Crystals that contain silicon: maximum atomic spin moment and Fermi velocity

This brief covers 7 crystals that contain silicon. For each, it gives maximum atomic spin moment and Fermi velocity. The values come from PBE calculations run in CP2K.

```
crystal,structure,max. spin moment of an atom (μB),mean Fermi velocity (×10⁵ m/s)
MnAuSi,half-Heusler,4.2,9.333
NbCrSiC,P4/mmm,2.2,4.003
FeRu2Si,Heusler,3.1,3.500
Co2RuSi,Heusler,1.5,3.292
Ru2ReSi,Heusler,0.6,2.399
NiMoSi,half-Heusler,0.0,1.804
HfCoSi,half-Heusler,0.3,1.735
```

No crystal here exceeds MnAuSi in Fermi velocity, at 9.333 ×10⁵ m/s. None falls below HfCoSi, at 1.735 ×10⁵ m/s. The trend is positive. A higher Fermi velocity usually comes with a larger maximum atomic spin moment. Not every pair fits. For NbCrSiC, the Fermi velocity is 4.003 ×10⁵ m/s, higher than the 3.500 ×10⁵ m/s of FeRu2Si. Its maximum atomic spin moment of 2.2 μB is smaller than the 3.1 μB of FeRu2Si.